Listed below are the net spin moment per atom, degree of spin polarisation near the Fermi level and density of states near the Fermi level of 9 crystals of three elements, as calculated with revPBE in VASP. The geometries come from an earlier relaxation with PBEsol.

```
crystal   structure  net moment per atom (μB)  degree of spin polarisation (%)  DOS within 0.2 eV of the Fermi level (states/eV per atom)
Mn6GaSn       P-6m2                     1.163                             33.3                                                       1.24
K2MoCl6       Fm-3m                     0.222                            100.0                                                       0.56
FeCo2Pt        P2/m                     1.611                             62.4                                                       0.89
LaMnAu2      P4/mmm                     1.036                             21.5                                                       0.64
NbRu2N3      I4/mmm                     0.131                             25.2                                                       0.56
LaMnSi       P4/nmm                     0.607                             67.9                                                       0.71
AlCoRh         P3m1                     0.356                             37.4                                                       0.88
LaMn2Si2     I4/mmm                     0.696                              6.9                                                       0.59
CoCuPt2        Pmmm                     0.648                             56.3                                                       0.87
```

- The largest net spin moment per atom in the table belongs to FeCo2Pt, at 1.611 μB, and the smallest to NbRu2N3, at 0.131 μB.
- Crystals with a larger net spin moment per atom mostly have a higher density of states near the Fermi level as well, though the rule does not hold for every pair.
- For LaMnAu2 and AlCoRh the tendency is reversed: net spin moment per atom 1.036 μB against 0.356 μB, density of states near the Fermi level 0.64 states/eV per atom against 0.88 states/eV per atom, so LaMnAu2 has the larger net spin moment per atom but the lower density of states near the Fermi level.